Point defects in crystals that contain copper: distance to the site's neighbours and change in volume per atom

The table below collects the distance to the site's neighbours and change in volume per atom of 11 point defects in crystals that contain copper, all of them calculated with r2SCAN in the unnamed plane-wave code.

| crystal | crystal structure | defect | mean distance to neighbours (Å) | change in volume (%) |
|---|---|---|---|---|
| Cu3AsS4 | I-42m | N-doped, cell of 32 atoms | 1.93 | -3.008 |
| GaCuHg2Se4 | I-4 | Ni-doped, cell of 40 atoms | 2.35 | -0.870 |
| LaCu2Si2 | I4/mmm | Co-doped, cell of 25 atoms | 2.32 | -0.627 |
| Ni4CuAuSn2 | R-3m | 6.25% Co | 2.80 | -0.110 |
| InCuSe2 | I-42d | 10% Be | 2.29 | -0.009 |
| Cu2PS4 | I-42m | Se-doped, cell of 56 atoms | 2.24 | 0.227 |
| Cu2ZnSnSe4 | I-4 | Ir-doped, cell of 40 atoms | 2.41 | 0.381 |
| Al2NiCu | P4/mmm | 12.5% Ag | 2.76 | 1.725 |
| SrYCuSe3 | Cmcm | Pb-doped, cell of 36 atoms | 2.90 | 3.299 |
| Al4CuPt3 | R3 | 12.5% Sn | 2.71 | 3.861 |
| BaScCuSe3 | Cmcm | 25% Pb | 2.81 | 5.436 |

- Comparing the change in volume per atom with the distance to the site's neighbours, one finds that the two mostly rise together, a larger change in volume per atom going with a larger distance to the site's neighbours in most of the table.
- The tendency does not hold everywhere. Compared with Ni-doped GaCuHg2Se4, Se-doped Cu2PS4 has the larger change in volume per atom (0.227 % against -0.870 %) but a distance to the site's neighbours that is smaller, 2.24 Å against 2.35 Å.
- The tendency is broken as well by Ir-doped Cu2ZnSnSe4 and Ni4CuAuSn2 with 6.25% Co. Of the two, Ir-doped Cu2ZnSnSe4 has the larger change in volume per atom (0.381 % against -0.110 %), whereas its distance to the site's neighbours is smaller: 2.41 Å for Ir-doped Cu2ZnSnSe4 and 2.80 Å for Ni4CuAuSn2 with 6.25% Co.
- Of the crystals listed, Pb-doped SrYCuSe3 has the largest distance to the site's neighbours, 2.90 Å, and N-doped Cu3AsS4 the smallest, at 1.93 Å.